For 12 crystals with the rock-salt structure, the mean nearest-neighbour distance and density listed in the table are results of calculations carried out with VASP at the r2SCAN+D3(BJ) level. Mean atomic masses are included for reference and follow from the formulas rather than from any calculation.

| crystal | mean nearest-neighbour distance (Å) | density (g/cm³) | mean atomic mass (u) |
|---|---|---|---|
| BaTe | 3.510 | 5.08 | 132.47 |
| KI | 3.509 | 3.19 | 83.00 |
| SrTe | 3.334 | 4.82 | 107.61 |
| SrSe | 3.120 | 4.55 | 83.30 |
| SnSb | 3.048 | 7.05 | 120.23 |
| LaP | 3.018 | 5.13 | 84.94 |
| CuI | 2.830 | 6.97 | 95.22 |
| CdS | 2.716 | 5.99 | 72.23 |
| LiBr | 2.700 | 3.66 | 43.42 |
| LaN | 2.641 | 6.89 | 76.46 |
| HBr | 2.420 | 4.74 | 40.46 |
| InN | 2.323 | 8.53 | 64.41 |

On the whole, the mean nearest-neighbour distance and the mean atomic mass rise together: where the mean nearest-neighbour distance is larger, the mean atomic mass is usually higher too. One departure from the trend concerns KI and SnSb. Although the mean nearest-neighbour distance of KI is larger, at 3.509 Å compared with 3.048 Å, its mean atomic mass is lower, 83.00 u against 120.23 u. A further exception is found in SrSe and CuI: SrSe has the larger mean nearest-neighbour distance (3.120 Å against 2.830 Å), yet its mean atomic mass of 83.30 u is lower than the 95.22 u of CuI. Of the crystals in the table, BaTe has the largest mean nearest-neighbour distance, at 3.510 Å, while InN has the smallest, at 2.323 Å. With almost matching mean nearest-neighbour distances of 3.510 Å and 3.509 Å, BaTe and KI nonetheless differ distinctly in mean atomic mass (132.47 u versus 83.00 u).